### Calculated volume per atom, net spin moment per atom and formation energy of crystals of space group P321

For 16 crystals of space group P321, the volume per atom, net spin moment per atom and formation energy listed here were calculated with PBE+U, using VASP. Only the mean atomic mass was not calculated, since it follows directly from the formula.

| crystal | volume per atom (Å³) | net moment per atom (μB) | mean atomic mass (u) | formation energy (eV/atom) |
|---|---|---|---|---|
| CdFeAgF6 | 15.1 | 0.556 | 43.3 | -2.282 |
| LiMnAlF6 | 11.3 | 0.556 | 22.5 | -3.454 |
| LiGaFeF6 | 11.6 | 0.444 | 27.4 | -2.905 |
| NaMnPbF6 | 15.5 | 0.444 | 44.3 | -2.787 |
| MnFe2Cu6F18 | 12.7 | 0.407 | 33.0 | -2.117 |
| LiVMnF6 | 11.9 | 0.333 | 25.2 | -3.157 |
| KFeCoF6 | 14.9 | 0.222 | 29.8 | -2.666 |
| La3TiFe5O14 | 13.6 | 0.217 | 42.1 | -2.665 |
| MnSb2O6 | 12.3 | 0.185 | 43.8 | -1.974 |
| V2Ge4Pb3O14 | 14.1 | 0.174 | 53.8 | -1.997 |
| Fe2Pd3Ge4O14 | 12.3 | 0.174 | 41.1 | -1.355 |
| Sr3CoGe5O14 | 13.8 | 0.130 | 39.5 | -2.462 |
| La3MnAl5O14 | 12.6 | 0.130 | 36.1 | -3.427 |
| NaVCoF6 | 12.4 | 0.111 | 27.4 | -2.871 |
| Fe2SeO6 | 10.4 | 0.000 | 31.9 | -1.409 |
| NaMnFeF6 | 13.8 | 0.000 | 27.5 | -2.884 |

In this table the net spin moment per atom and the formation energy show no clear relation. Among the 3 crystals that contain lithium, the mean net spin moment per atom is 0.444 μB, compared with 0.212 μB for the remaining ones.